The values below are ionisation energy, band gap and electron affinity of 10 films that contain zinc, computed with LDA as implemented in CP2K. Before these calculations, all structures had been relaxed with PBE.

| crystal | crystal structure | film | ionisation energy (eV) | band gap (eV) | electron affinity (eV) |
|---|---|---|---|---|---|
| CaZnF4(001) | I4_1/a | 8.4 Å | 8.685 | 4.77 | 3.9 |
| ZnCdSeS(11-20) | P3m1 | 4.1 Å | 6.256 | 2.49 | 3.8 |
| Zn5Te2Se2S(11-20) | R3m | 6.2 Å | 5.663 | 1.77 | 3.9 |
| ZnCd3Se2S2(010) | Cm | 10.4 Å | 5.892 | 1.30 | 4.6 |
| ZnCd2Hg2Te5(11-20) | R3m | 6.9 Å | 5.337 | 1.17 | 4.2 |
| ZnCdSe2(11-20) | R3m | 12.6 Å | 5.770 | 1.16 | 4.6 |
| Zn2Hg2TeSe2S(11-20) | R3m | 6.4 Å | 5.653 | 1.12 | 4.5 |
| Zn3CdO4(11-20) | P3m1 | 6.7 Å | 6.346 | 1.06 | 5.3 |
| YZnAsO(100) | P4/nmm | 7.9 Å | 3.843 | 0.88 | 3.0 |
| K4ZnP2(11-20) | R-3m | 11.3 Å | 2.919 | 0.47 | 2.4 |

Of all entries, CaZnF4(001) has the largest band gap, 4.77 eV, and K4ZnP2(11-20) the smallest, 0.47 eV. Where the band gap is larger, the ionisation energy is usually higher too. Against this tendency, Zn5Te2Se2S(11-20) combines a larger band gap than Zn3CdO4(11-20) (1.77 eV against 1.06 eV) with an ionisation energy that is lower (5.663 eV against 6.346 eV).